**Values of band gaps in crystals that contain barium**

The band gaps in this table rest on calculations with AM05 in ABINIT and cover 8 crystals that contain barium. The calculations use crystal structures relaxed beforehand with another method, r2SCAN. The formula gives the mean atomic mass directly. It is not an outcome of the calculations.

| crystal | structure | mean atomic mass (u) | band gap (eV) |
|---|---|---|---|
| BaPd2Bi2 | P4/mmm | 153.6 | 0.000 |
| Ba2TiRuO6 | Fm-3m | 52.0 | 0.000 |
| BaSrTaSnO6 | P4mm | 62.1 | 0.000 |
| BaSnO3 | cubic perovskite | 60.8 | 0.669 |
| Ba2NCl | R-3m | 81.0 | 1.065 |
| Ba3HfTiO7 | I4mm | 62.5 | 1.917 |
| BaZrO3 | cubic perovskite | 55.3 | 3.127 |
| Ba2ZrHfO6 | Fm-3m | 64.0 | 3.322 |

The band gap and the mean atomic mass show no clear relation in this table.